This table covers 10 point defects in crystals that contain tellurium. The outward shift of the neighbours, gap between filled and empty levels and maximum shift of a host atom shown for each were computed with PBEsol, and the runs were done in the unnamed plane-wave code.

| crystal | crystal structure | defect | mean outward shift of neighbours (Å) | gap between filled and empty levels (eV) | max. shift of a host atom (Å) |
|---|---|---|---|---|---|
| Zn2Hg3Te4Se | R3m | Zn vacancy (next to 3 Se and 1 Te), cell of 29 atoms | 0.079 | 0.00 | 0.35 |
| WTeSe | – | W-on-Te antisite, sheet, cell of 36 atoms | -0.002 | 0.00 | 0.18 |
| LiInTe2 | I-42d | In vacancy, cell of 31 atoms | -0.509 | 0.00 | 2.56 |
| Sn3PbTe4 | Cmmm | Te-on-Sn antisite (site 2 of 2), cell of 32 atoms | 0.063 | 0.00 | 0.08 |
| Mg2TeS | P3m1 | Mg vacancy (next to 1 S and 3 Te), cell of 35 atoms | -0.296 | 0.00 | 0.41 |
| ZnCdHgTe3 | P3m1 | Cd-on-Zn antisite, −2.4% biaxial strain in the (0001) plane, cell of 24 atoms | 0.129 | 0.11 | 0.16 |
| AgInTe2 | P-4m2 | Te vacancy, cell of 31 atoms | 0.042 | 0.20 | 0.68 |
| MgZn4Te2Se3 | Cm | Zn-on-Te antisite (next to 4 Zn), cell of 30 atoms | -0.166 | 0.54 | 0.81 |
| LiIn2CuTe4 | I-4 | Li-on-Cu antisite, +2% biaxial strain in the (001) plane, cell of 32 atoms | 0.124 | 0.73 | 0.13 |
| MgCdTe2 | R3m | Te vacancy (next to 3 Cd and 1 Mg), cell of 27 atoms | -0.399 | 1.39 | 0.76 |

Averaged over the 3 crystals that contain magnesium, the gap between filled and empty levels is 0.64 eV. For the rest of the table it is 0.15 eV. We see no clear trend linking the maximum shift of a host atom to the gap between filled and empty levels in this set.